Listed below are 14 crystals of space group Pmmm, each with its maximum zone-centre phonon frequency without LO shift and density, all calculated with PET-OMat-S as implemented in UPET.

```
crystal,"max. phonon at Γ, no LO shift (cm⁻¹)",density (g/cm³)
NbAlB4,944.13,5.037
MgSnS2,303.73,3.979
V2GeSn,321.56,7.443
Fe3Ni8Pt,269.86,10.020
Mn2Zn4FePt,241.14,9.343
CaLiAlSb2,339.10,3.138
CuAgAuSn,148.18,11.313
Sc4AlInFe2,308.12,4.982
MnCo3,243.99,8.928
ZrNb3Si4,388.96,6.050
InAu2Pd,147.09,14.203
Co3Ag,252.41,9.280
Zn2NiPd,221.49,9.262
Ti2SiSn,311.39,5.814
```

Crystals with a higher density tend, on the whole, to have a lower maximum zone-centre phonon frequency without LO shift. One departure concerns ZrNb3Si4 and MgSnS2. With a density of 6.050 g/cm³, ZrNb3Si4 exceeds MgSnS2 (3.979 g/cm³), while its maximum zone-centre phonon frequency without LO shift, at 388.96 cm⁻¹, is higher than that of MgSnS2, at 303.73 cm⁻¹.